For 10 films with (110) faces, minimum direct gap and electron affinity were computed at the PBE level using VASP 6.6.1 and are summarized in the table. Geometries were taken from a preceding LDA relaxation.

| crystal | crystal structure | film | minimum direct gap (eV) | electron affinity (eV) |
|---|---|---|---|---|
| Ge(110) | I4/mmm | 12.2 Å, H-capped | 0.58 | 3.809 |
| PbTe(110) | rock salt | 18.1 Å | 0.71 | 3.977 |
| AgGaS2(110) | I-42d | 5.9 Å | 1.75 | 4.235 |
| Na2S(110) | antifluorite | 6.8 Å | 2.30 | 2.397 |
| Ga2S3(110) | Imm2 | 13.7 Å | 2.48 | 4.053 |
| MgV2O6(110) | C2/m | 12.7 Å | 2.55 | 4.716 |
| NbBO4(110) | I4_1/amd | 4.4 Å | 2.63 | 5.210 |
| Ta2O5(110) | Cmmm | 11.0 Å | 2.91 | 3.966 |
| AlN(110) | zinc blende | 18.5 Å | 2.93 | 2.718 |
| MgO(110) | – | 8 Å, Mg at the surface | 3.13 | 2.519 |

The electron affinity of NbBO4(110), 5.210 eV, is the maximum of the set. The minimum, 2.397 eV, belongs to Na2S(110). Electron affinity varies independently of minimum direct gap across the listed crystals, as far as the table shows. Despite similar minimum direct gap (2.91 eV for Ta2O5(110), 2.93 eV for AlN(110)), the electron affinity differs markedly: 3.966 eV against 2.718 eV.